**Calculated minimum optical phonon frequency, density and mean nearest-neighbour distance of crystals that contain strontium**

For 8 crystals that contain strontium, we calculated the minimum optical phonon frequency, density and mean nearest-neighbour distance with MACE-MPA-0, using MACE, and collect the results in the following table. No calculation is needed for the mean atomic mass, which follows from the formula.

| crystal | min. optical phonon at Γ (cm⁻¹) | density (g/cm³) | mean atomic mass (u) | mean nearest-neighbour distance (Å) |
|---|---|---|---|---|
| SrCaZr2O6 (Cmmm) | -115.79 | 4.8 | 40.6 | 2.2037 |
| SrAlGaTe4 (I222) | 28.88 | 4.8 | 99.2 | 2.7883 |
| Ba2SrZr3O9 (Cmmm) | -65.91 | 5.7 | 52.0 | 2.2868 |
| Ba2SrTi2SnO9 (Cmmm) | -234.84 | 6.0 | 48.0 | 2.1611 |
| Sr2ScTaO6 (P4/mmm) | -87.78 | 6.0 | 49.7 | 2.1526 |
| BaSrNb2O6 (Fm-3m) | -51.07 | 6.0 | 50.7 | 2.2279 |
| Sr2HfSnO6 (C2/m) | 74.20 | 6.9 | 56.8 | 2.1688 |
| SrCdFeBi (I4/mmm) | -52.91 | 7.1 | 116.2 | 2.9949 |

Looking down the table, one sees that the minimum optical phonon frequency mostly follows the mean atomic mass: crystals with a higher mean atomic mass usually have a higher minimum optical phonon frequency. SrCdFeBi is an exception to this trend: its mean atomic mass is higher than that of Sr2HfSnO6 (116.2 u against 56.8 u), yet its minimum optical phonon frequency is lower (-52.91 cm⁻¹ against 74.20 cm⁻¹). When reading the phonon frequencies, treat any negative value as an imaginary frequency. A structure that shows one is not stable in this form.